## Selenium interstitials in crystals that contain selenium, with calculated maximum shift of a host atom and defect formation energy

Calculated data: maximum shift of a host atom and defect formation energy of 13 selenium interstitials in crystals that contain selenium. Method: PET-OMat-S. Program: UPET 0.3.1.

| crystal | crystal structure | defect | max. shift of a host atom (Å) | defect formation energy (eV) |
|---|---|---|---|---|
| Ge4Te2SeS | Pm | Se interstitial, −1.5% biaxial strain in the (010) plane, cell of 33 atoms | 2.167 | 1.2 |
| MgCd5Se3S3 | Pm | Se interstitial, cell of 25 atoms | 1.367 | 1.7 |
| Zn2Cd4Se3S3 | P3m1 | Se interstitial, cell of 37 atoms | 1.262 | 1.4 |
| Sr2ZrCu2Se5 | C2/m | Se interstitial, cell of 31 atoms | 1.235 | 1.3 |
| SnPbSeS | R3m | Se interstitial, cell of 29 atoms | 1.167 | 1.6 |
| Sn2TeSe | R-3m | Se interstitial, cell of 29 atoms | 1.164 | 1.3 |
| BeSe | zinc blende | Se interstitial, cell of 55 atoms | 1.159 | 4.4 |
| Pb2SeS | R-3m | Se interstitial, cell of 29 atoms | 1.143 | 1.5 |
| Be4TeSe3 | P-43m | Se interstitial, cell of 33 atoms | 1.121 | 2.7 |
| Mg2Cd3Hg3Se8 | P222 | Se interstitial, cell of 33 atoms | 1.057 | 1.2 |
| SnSeS | I4_1md | Se interstitial, cell of 25 atoms | 0.969 | 1.2 |
| In2TeSe | P4/mmm | Se interstitial, cell of 33 atoms | 0.590 | 0.6 |
| PbSe | rock salt | Se interstitial, cell of 33 atoms | 0.571 | 3.0 |

The maximum shift of a host atom of the Se interstitial in Ge4Te2SeS is 2.167 Å, the largest here. The maximum shift of a host atom of the Se interstitial in PbSe is 0.571 Å, the smallest here. There is no clear link between maximum shift of a host atom and defect formation energy here. Mean maximum shift of a host atom: 1.346 Å for the 6 crystals that contain sulfur, 0.985 Å for the rest. Defect energies are for neutral defects, with atoms exchanged with the pure elements.